**How crystals that contain aluminium differ in c-axis Drude plasma energy and basal-plane phonon-limited resistivity at 300 K**

Here are 10 crystals that contain aluminium, with their c-axis Drude plasma energy and basal-plane phonon-limited resistivity at 300 K as calculated with PBEsol using the unnamed plane-wave code.

| crystal | structure | c-axis Drude plasma energy (eV) | basal-plane phonon-limited resistivity at 300 K (μΩ cm) |
|---|---|---|---|
| Ti2AlAg | P3m1 | 1.1 | 60.56 |
| Al2CuRu3 | P-3m1 | 4.2 | 24.47 |
| Hf2AlN | R-3m | 4.3 | 21.45 |
| ZrTaAl2 | P4/mmm | 5.4 | 16.43 |
| NbAlC | R3m | 3.4 | 14.63 |
| AlNiAg | I4mm | 5.9 | 7.06 |
| Al3Cu2 | P-3m1 | 5.7 | 6.89 |
| Al3Ag | I4/mmm | 9.8 | 6.20 |
| AlAg5 | P-62m | 8.5 | 5.73 |
| AlCu5 | P-62m | 8.7 | 3.85 |

By and large, the higher the c-axis Drude plasma energy, the lower the basal-plane phonon-limited resistivity at 300 K. The tendency has exceptions, among them Hf2AlN and NbAlC. Although the c-axis Drude plasma energy of Hf2AlN is higher, at 4.3 eV against 3.4 eV, its basal-plane phonon-limited resistivity at 300 K is higher: 21.45 μΩ cm against 14.63 μΩ cm. Looking at c-axis Drude plasma energy alone, Al3Ag leads with 9.8 eV, and Ti2AlAg trails with 1.1 eV.